Elastic constant C11 and band gap for crystals that contain germanium

Below are elastic constant C11 and band gap of 10 crystals that contain germanium, all computed with HISS in the unnamed plane-wave code.

| crystal | C11 (GPa) | band gap (eV) |
|---|---|---|
| TiNiGe (half-Heusler) | 285 | 0.8 |
| Ca6SiGeO2 (P4/mmm) | 144 | 0.7 |
| HfMnIrGe (F-43m) | 377 | 1.5 |
| ZrMnIrGe (F-43m) | 363 | 1.8 |
| CaGeO3 (cubic perovskite) | 388 | 4.1 |
| NiGe2 (fluorite) | 173 | 0.0 |
| Ti2SiGeO8 (I-4m2) | 408 | 5.3 |
| TiMnIrGe (F-43m) | 432 | 1.7 |
| TiPtGe (half-Heusler) | 253 | 1.7 |
| SiGeSn2O8 (I-4m2) | 427 | 5.2 |

As elastic constant C11 rises, band gap mostly rises too. TiMnIrGe and CaGeO3 break the pattern. The elastic constant C11 of TiMnIrGe is higher (432 GPa against 388 GPa), but its band gap is smaller (1.7 eV against 4.1 eV).